A table of mean nearest-neighbour distance and minimum direct gap for films that contain tellurium

We begin with a table of 13 films that contain tellurium. It shows the mean nearest-neighbour distance and minimum direct gap of each crystal, calculated in VASP 6.6.1 with PBE.

```
crystal          crystal structure                     film  mean nearest-neighbour distance (Å)  minimum direct gap (eV)
Pb3Te2Se(10-10)              P-3m1                    3.9 Å                                 2.93                      0.4
Bi4AsTe4I(010)                C2/m                    8.7 Å                                 2.91                      0.4
Ge2BiSbTe5(010)                 Cm                   12.3 Å                                 2.83                      0.7
CdGe2Te3(11-20)                  –  13 Å, Cd at the surface                                 2.80                      0.9
AgInTe2(110)                 I-42d                    9.3 Å                                 2.77                      1.0
CsKTe3(110)                 Cmc2_1                    6.9 Å                                 3.15                      1.1
Hg5Te3Se2(100)                Imm2                    4.6 Å                                 2.69                      1.2
Cd2TeSe(11-20)                P3m1                    6.8 Å                                 2.68                      1.7
ZnTe(110)                        –   9 Å, Te at the surface                                 2.63                      1.7
Zn2TeSe(11-20)                P3m1                    8.4 Å                                 2.48                      1.8
Mg4TeSe3(11-20)                R3m                    8.7 Å                                 2.57                      2.3
Zn3TeSeS(11-20)               P3m1                    4.1 Å                                 2.37                      2.5
TeO2(010)               P2_12_12_1                   10.2 Å                                 1.89                      3.0
```

The 3 crystals that contain zinc have a mean minimum direct gap of 2.0 eV, while the others have a mean of 1.3 eV. Broadly speaking, the mean nearest-neighbour distance decreases as the minimum direct gap increases in this set, so that a larger minimum direct gap generally means a smaller mean nearest-neighbour distance. The trend does not hold for CsKTe3(110) and Ge2BiSbTe5(010). Although the minimum direct gap of CsKTe3(110) is larger (1.1 eV compared with 0.7 eV), its mean nearest-neighbour distance of 3.15 Å is larger than the 2.83 Å of Ge2BiSbTe5(010).